Each row gives the calculated maximum shift of a host atom and outward shift of the neighbours for one of 18 silicon vacancies in crystals that contain germanium. The calculations used PET-OMat-S, run in UPET.

```
crystal      crystal structure                                                           defect  max. shift of a host atom (Å)  mean outward shift of neighbours (Å)
Si8GeC3                     Cm                       Si vacancy (site 4 of 8), cell of 35 atoms                           1.92                                   0.0
Si7Ge3                      Cm                       Si vacancy (site 1 of 7), cell of 29 atoms                           1.47                                  -0.5
Si6GeC5                     R3                       Si vacancy (site 1 of 4), cell of 23 atoms                           0.74                                   0.6
Si11Ge3                     Cm                     Si vacancy (site 10 of 11), cell of 55 atoms                           0.62                                  -0.3
Si2Ge                       Pm                       Si vacancy (site 1 of 8), cell of 23 atoms                           0.47                                  -0.1
Si5GeC4                   Imm2                       Si vacancy (next to 2 C), cell of 29 atoms                           0.43                                   0.2
Si5Ge3                    C2/c                       Si vacancy (site 2 of 3), cell of 31 atoms                           0.43                                  -0.3
Si5GeSnC5                 P3m1                       Si vacancy (site 3 of 5), cell of 35 atoms                           0.40                                   0.4
Si3Ge4C                   P3m1                       Si vacancy (site 1 of 3), cell of 31 atoms                           0.38                                  -0.1
Si3GeSnC3                  R3m                       Si vacancy (site 3 of 3), cell of 31 atoms                           0.36                                   0.1
Si5GeC2                   Pmm2                       Si vacancy (site 5 of 5), cell of 31 atoms                           0.36                                   0.3
SiGe5                     Imm2                                     Si vacancy, cell of 29 atoms                           0.34                                  -0.3
Si2GeC                    Pmm2                      Si vacancy (next to 4 Ge), cell of 31 atoms                           0.34                                  -0.3
Si4Ge                    I-4m2                       Si vacancy (site 2 of 5), cell of 49 atoms                           0.32                                  -0.3
Si5Ge6Sn                    Cm                       Si vacancy (site 2 of 5), cell of 35 atoms                           0.25                                  -0.2
Ni3PdSi2Ge2                 Pm                       Si vacancy (6-fold site), cell of 31 atoms                           0.16                                   0.0
W2MoSi5Ge                 I4mm                       Si vacancy (site 2 of 5), cell of 35 atoms                           0.14                                   0.0
W2MoSi4Ge2                Fmm2  Si vacancy (next to 2 Ge, 3 Mo, 3 Si and 2 W), cell of 26 atoms                           0.12                                   0.0
```

The outward shift of the neighbours and the maximum shift of a host atom show no evident connection here. At the two ends of the range in maximum shift of a host atom stand the Si vacancy in Si8GeC3, with 1.92 Å, and the Si vacancy in W2MoSi4Ge2, with 0.12 Å.